Each row of the table is one of 13 crystals of three elements, and the columns give the Debye temperature, shear modulus and density. These numbers were not measured but calculated, with PBEsol in the unnamed plane-wave code.

<table>
<tr><th>crystal</th><th>structure</th><th>elastic Debye temperature (K)</th><th>shear modulus (GPa)</th><th>density (g/cm³)</th></tr>
<tr><td>ZrNiGe</td><td>half-Heusler</td><td>442.2</td><td>86.57</td><td>7.495</td></tr>
<tr><td>In5Sb2P3</td><td>I-4m2</td><td>239.4</td><td>25.57</td><td>5.244</td></tr>
<tr><td>LaNdS2</td><td>P4/mmm</td><td>312.9</td><td>44.74</td><td>6.075</td></tr>
<tr><td>Al5Co4Ru</td><td>P4/mmm</td><td>627.7</td><td>124.85</td><td>6.708</td></tr>
<tr><td>Zn2Ni6C</td><td>Fm-3m</td><td>480.5</td><td>86.91</td><td>8.787</td></tr>
<tr><td>Cs4PdPt</td><td>R-3m</td><td>93.2</td><td>5.12</td><td>5.306</td></tr>
<tr><td>Na2SnO2</td><td>P2_12_12_1</td><td>314.3</td><td>23.46</td><td>3.995</td></tr>
<tr><td>TaCuRu2</td><td>Heusler</td><td>342.2</td><td>80.27</td><td>13.282</td></tr>
<tr><td>Mg4Te3S</td><td>Cm</td><td>199.3</td><td>12.06</td><td>3.512</td></tr>
<tr><td>ZnCdSe2</td><td>P3m1</td><td>215.7</td><td>19.77</td><td>5.542</td></tr>
<tr><td>HfCu2Si2</td><td>I4/mmm</td><td>391.3</td><td>69.02</td><td>8.665</td></tr>
<tr><td>CdSn4Te5</td><td>I4</td><td>201.7</td><td>24.13</td><td>6.737</td></tr>
<tr><td>Zr2N2O</td><td>I4/mmm</td><td>389.4</td><td>38.80</td><td>4.291</td></tr>
</table>

In this table, a higher shear modulus mostly comes with a higher density. We should read this as a tendency, since not every pair of crystals follows it. We can see an exception when we compare Al5Co4Ru with TaCuRu2. Al5Co4Ru has the higher shear modulus (124.85 GPa against 80.27 GPa), and yet its density of 6.708 g/cm³ is lower than the 13.282 g/cm³ of TaCuRu2.